Ionisation energy and electron affinity for a set of sheets that contain tellurium

Listed below are 9 sheets that contain tellurium together with their ionisation energy and electron affinity, as calculated in GPAW 26.7.0 at the LDA level. We take the structures as relaxed with rev-vdW-DF2, a separate method from the one behind the tabulated values.

| crystal | form | ionisation energy (eV) | electron affinity (eV) |
|---|---|---|---|
| SnTe | 3 layers | 4.261 | 4.19 |
| MoTe2 | 3 layers | 5.033 | 4.21 |
| GeBiSbTe4 | 2 layers | 4.701 | 4.21 |
| GeBi2Te4 | parallel, Te over Te | 5.311 | 4.49 |
| Sb4Te5Se | single layer | 5.200 | 4.65 |
| PbBi2Te4 | parallel, Te over Te | 5.475 | 4.69 |
| CrSiTe3 | 2 layers | 5.233 | 4.83 |
| GeTe | 2 layers | 4.897 | 4.87 |
| TiTe2 | single layer | 5.484 | 5.38 |

As a general trend, a crystal with a higher ionisation energy tends to have a larger electron affinity too. The trend does not hold for GeBi2Te4 and GeTe. Although the ionisation energy of GeBi2Te4 is higher (5.311 eV against 4.897 eV), its electron affinity of 4.49 eV is smaller than the 4.87 eV of GeTe. Of the crystals listed, TiTe2 has the largest electron affinity (5.38 eV) and SnTe the smallest (4.19 eV).